For 15 point defects in crystals that contain tungsten, the defect formation energy, outward shift of the neighbours and maximum shift of a host atom were calculated at the PET-MAD-S 1.6 level in UPET 0.3.1. The results are tabulated below.

```
crystal,crystal structure,defect,defect formation energy (eV),mean outward shift of neighbours (Å),max. shift of a host atom (Å)
W2MoN3,R32,"W vacancy, cell of 23 atoms",-2.330,0.08,0.09
TaWC2,P-6m2,"Ta-on-W antisite, cell of 32 atoms",-1.395,0.02,0.03
Ta2W2MoN5,P3m1,"Ta vacancy (site 1 of 2), cell of 39 atoms",-0.465,0.06,0.09
WMo2S6,–,"Mo-on-W antisite, sheet, cell of 36 atoms",-0.218,0.00,0.01
Ti3W3Sb2,R32,"Ti-on-Sb antisite, cell of 32 atoms",0.395,-0.03,0.05
Al5CuWMo,P4/mmm,"Al-on-W antisite, cell of 32 atoms",0.996,0.00,0.11
Al10WMo,P312,"Al vacancy (site 2 of 5), cell of 35 atoms",1.658,-0.04,0.09
WN,wurtzite,"N vacancy, cell of 35 atoms",1.750,-0.15,0.18
WSi2,I4/mmm,"Si vacancy, cell of 26 atoms",1.768,-0.03,0.15
W2MoSi6,Fmmm,"Si vacancy (next to 3 Mo, 5 Si and 2 W), cell of 26 atoms",1.922,-0.02,0.15
Nb2W2CN3,Pm,"N vacancy (site 1 of 3), cell of 23 atoms",2.046,0.00,0.08
WB2,P6_3/mmc,"B vacancy (site 1 of 3), cell of 47 atoms",2.585,0.01,0.04
W,bcc,"W vacancy, cell of 31 atoms",3.196,-0.02,0.02
Nb2WCN2,P3m1,"Nb vacancy (next to 3 C and 3 N), cell of 23 atoms",3.623,0.06,0.10
TiWC,P3m1,"Ti vacancy, cell of 26 atoms",4.799,0.05,0.06
```

Sorting the entries by defect formation energy did not bring any order into the outward shift of the neighbours. The defects were treated as neutral. Energies were referenced to exchange of atoms with the pure elements.